## Calculated c-axis phonon-limited hole mobility at 300 K, band gap and density of crystals that contain magnesium

We report calculated c-axis phonon-limited hole mobility at 300 K, band gap and density for 9 crystals that contain magnesium. Calculations used r2SCAN in VASP 6.6.1. The mobility also draws on other calculations: HSE06 bands from VASP, and GGA electron–phonon couplings from Quantum ESPRESSO.

| crystal | structure | c-axis phonon-limited hole mobility at 300 K (cm²/(V s)) | band gap (eV) | density (g/cm³) |
|---|---|---|---|---|
| MgHfN2 | R-3m | 52.4 | 1.641 | 8.616 |
| MgTe | NiAs type | 99.0 | 1.358 | 4.803 |
| MgCdTe2 | P-4m2 | 46.7 | 1.992 | 4.716 |
| MgCdSe2 | P-4m2 | 23.2 | 2.041 | 4.449 |
| MgZnSe2 | P-4m2 | 29.0 | 2.441 | 4.209 |
| MgSe | NiAs type | 10.4 | 3.105 | 4.192 |
| SrMg2Sb2 | P-3m1 | 127.3 | 1.329 | 4.145 |
| Mg2TeSe | P-4m2 | 22.1 | 2.534 | 3.560 |
| MgCdS2 | P-4m2 | 17.0 | 2.630 | 3.481 |

The data show a general trend of band gap falling with increasing c-axis phonon-limited hole mobility at 300 K. Compared with MgCdSe2, MgZnSe2 has a higher c-axis phonon-limited hole mobility at 300 K (29.0 cm²/(V s) against 23.2 cm²/(V s)), while its band gap is larger (2.441 eV against 2.041 eV). SrMg2Sb2 has the highest c-axis phonon-limited hole mobility at 300 K in the table (127.3 cm²/(V s)), and MgSe has the lowest c-axis phonon-limited hole mobility at 300 K (10.4 cm²/(V s)). Crystals that contain selenium (4 in total) show a mean c-axis phonon-limited hole mobility at 300 K of 21.2 cm²/(V s), compared with 68.5 cm²/(V s) for the others.